**Worked example: maximum gap near the Fermi level, maximum shift of a host atom and outward shift of the neighbours of oxygen vacancies**

The maximum gap near the Fermi level, maximum shift of a host atom and outward shift of the neighbours of 9 oxygen vacancies were calculated with r2SCAN. The program was VASP. The results are in the table.

| crystal | crystal structure | defect | max. gap near the Fermi level (eV) | max. shift of a host atom (Å) | mean outward shift of neighbours (Å) |
|---|---|---|---|---|---|
| SiGe3O8 | C2 | O vacancy (site 4 of 4), cell of 23 atoms | 4.551 | 0.509 | −0.29 |
| Cu2O | Pn-3m | O vacancy, cell of 23 atoms | 1.157 | 0.330 | −0.33 |
| ZrHfSn2O8 | Pm | O vacancy (next to 2 Sn and 1 Zr), cell of 23 atoms | 1.760 | 0.280 | −0.05 |
| Ge3SnO8 | P2 | O vacancy (site 3 of 4), cell of 23 atoms | 1.858 | 0.266 | −0.07 |
| ZnN2O6 | Pa-3 | O vacancy, cell of 35 atoms | 3.233 | 0.241 | −0.13 |
| Rb3CuO2 | P2_1/c | O vacancy (7-fold site), cell of 23 atoms | 1.219 | 0.180 | −0.08 |
| YNbO4 | C2/c | O vacancy (4-fold site), cell of 23 atoms | 2.695 | 0.094 | −0.01 |
| MgSb2O6 | P4_2/mnm | O vacancy (site 2 of 2), cell of 35 atoms | 0.976 | 0.087 | −0.02 |
| ThHf2O6 | P-31m | O vacancy, cell of 26 atoms | 3.123 | 0.073 | 0.02 |

- The outward shift of the neighbours and the maximum shift of a host atom mostly move in opposite ways. A crystal with a larger outward shift of the neighbours usually has a smaller maximum shift of a host atom.
- The trend fails for the O vacancy in ZrHfSn2O8 and the O vacancy in ZnN2O6. Their outward shift of the neighbours values are −0.05 Å and −0.13 Å. Their maximum shift of a host atom values are 0.280 Å and 0.241 Å. The maximum shift of a host atom of the O vacancy in ZrHfSn2O8 is larger, although its outward shift of the neighbours is larger.
- The O vacancy in ThHf2O6 has the largest outward shift of the neighbours in the table, 0.02 Å. The smallest outward shift of the neighbours belongs to the O vacancy in Cu2O, with −0.33 Å.